Crystals of two elements: density of states near the Fermi level and mean nearest-neighbour distance from calculation

For 18 crystals of two elements, the density of states near the Fermi level and mean nearest-neighbour distance were computed with MS2 in VASP, and the results appear in the table. Unlike the other columns, the mean atomic mass required no calculation beyond the formula.

```
crystal,structure,DOS within 0.2 eV of the Fermi level (states/eV per atom),mean nearest-neighbour distance (Å),mean atomic mass (u)
BP,NiAs type,0.24,2.159,20.89
VC,rock salt,0.54,2.071,31.48
CoSi,CsCl type,0.14,2.394,43.51
NbC,Pm-3m,0.98,2.192,52.46
SiSn,P-3m1,0.22,2.543,73.40
YZn,CsCl type,1.04,3.070,77.14
In2O,Pn-3m,0.45,2.169,81.88
Al2Pt,antifluorite,0.38,2.552,83.01
NbMo,CsCl type,0.58,2.789,94.43
HfO,P-62m,0.03,2.148,97.24
BeAu,CsCl type,0.23,2.531,102.99
Ga2Pt,antifluorite,0.37,2.555,111.51
Ta3Nb5,Pmmm,1.44,2.844,125.92
WMo,P4/nmm,0.50,2.720,139.90
PtSn2,fluorite,0.33,2.783,144.17
VIr3,Cu3Au type,0.48,2.681,156.90
SrAu5,P6/mmm,0.34,2.871,178.75
HfTa,Cmmm,1.59,2.913,179.72
```

The largest mean nearest-neighbour distance belonged to YZn (3.070 Å), the smallest to VC (2.071 Å). Crystals with a higher mean atomic mass mostly had a larger mean nearest-neighbour distance as well.

The tendency did not hold for VIr3 and YZn. Although VIr3 had the higher mean atomic mass, 156.90 u against 77.14 u, its mean nearest-neighbour distance was smaller (2.681 Å against 3.070 Å). The comparison of HfO with SiSn turned up a further case. The mean atomic mass of HfO was higher (97.24 u versus 73.40 u), and yet the mean nearest-neighbour distance of HfO was smaller (2.148 Å versus 2.543 Å).